## Crystals of space group P3_221: lattice parameter a and density

In this section I turn to 12 crystals of space group P3_221. Their lattice parameter a and density, as listed below, come from calculations with PET-OMat-S+D3(BJ) that I carried out in UPET. Unlike the other columns, the mean atomic mass requires no calculation of the kind described here, since it is fixed by the formula.

| crystal | a (Å) | density (g/cm³) | mean atomic mass (u) |
|---|---|---|---|
| HgO | 3.6569 | 10.674 | 108 |
| HgS | 4.1549 | 8.154 | 116 |
| Se | 4.1755 | 5.185 | 79 |
| TeSe | 4.2503 | 6.073 | 103 |
| S | 4.2641 | 2.318 | 32 |
| HgSe | 4.2698 | 8.962 | 140 |
| Te | 4.4178 | 6.471 | 128 |
| HgTe | 4.5024 | 8.952 | 164 |
| SiO2 | 4.9214 | 2.629 | 20 |
| GeO2 | 4.9890 | 4.224 | 35 |
| SnO2 | 5.1897 | 5.125 | 50 |
| TiO2 | 5.7240 | 2.220 | 27 |

The density ranges from 2.220 g/cm³ for TiO2 to 10.674 g/cm³ for HgO. Looking down the table, I see that the crystals with a higher mean atomic mass mostly show a higher density too. I note an exception in Te and HgO. Although Te has a higher mean atomic mass (128 u) than HgO (108 u), its density of 6.471 g/cm³ is lower than the 10.674 g/cm³ found for HgO. Comparing Te with HgO, the heavier atoms of Te are outweighed by the larger space they fill. With a volume per atom of 32.742 Å³ against 16.847 Å³, Te ends up as the less dense crystal. Among the crystals that contain mercury, of which there are 4, the density averages 9.185 g/cm³, while among the rest it averages 4.281 g/cm³.